## Crystals that contain oxygen: computed reflectance at 589 nm and band gap

The table lists 11 crystals that contain oxygen. For each, the reflectance at 589 nm and band gap come from r2SCAN+rVV10 calculations run in VASP. The crystal structures had been relaxed with r2SCAN before these calculations.

```
crystal                    reflectance at 589 nm (%)  band gap (eV)
HfPbO3 (cubic perovskite)                       19.1            2.9
CaNbVO6 (Cm)                                    17.1            2.9
PbZrO3 (cubic perovskite)                       20.0            2.8
ScAgO2 (R-3m)                                   18.2            2.5
Sc2AlAg3O6 (C2/m)                               18.5            2.3
Bi2TeO6 (Cmce)                                  17.5            2.0
PbTiO3 (cubic perovskite)                       25.0            1.9
AlAgO2 (R-3m)                                   17.9            1.8
NbPbO3 (cubic perovskite)                       39.9            0.0
NbSnPb2O6 (P4/mmm)                               9.9            0.0
LaTeO (Cmce)                                    37.2            0.0
```

The reflectance at 589 nm does not follow the band gap in any clear way in this set. The reflectance at 589 nm is highest for NbPbO3 (39.9 %) and lowest for NbSnPb2O6 (9.9 %).

Some of these crystals exist only on paper, and calculations like these do not tell whether all of them can be made.